We consider 7 crystals that contain bismuth. Their minimum direct gaps were calculated at the AM05 level with SIESTA and are listed in the table. The geometries were taken from a preceding relaxation with PBE. The column for the mean atomic mass is derived from the formula rather than from the calculations.

| crystal | structure | minimum direct gap (eV) | mean atomic mass (u) |
|---|---|---|---|
| ScBiO3 | R3m | 3.4 | 60 |
| ScAlBi2O6 | R3 | 3.0 | 59 |
| BiAsO4 | I4_1/a | 2.7 | 58 |
| LaAl2BiO6 | R32 | 2.7 | 50 |
| Ca2TaBiO6 | I4/m | 2.5 | 57 |
| LaAl2BiO6 | I-42m | 2.5 | 50 |
| Ba3BiN | P6_3/mmc | 0.6 | 127 |

The values of the minimum direct gap span a range between Ba3BiN, at 0.6 eV, and ScBiO3, at 3.4 eV. No systematic connection between the mean atomic mass and the minimum direct gap is apparent in these results.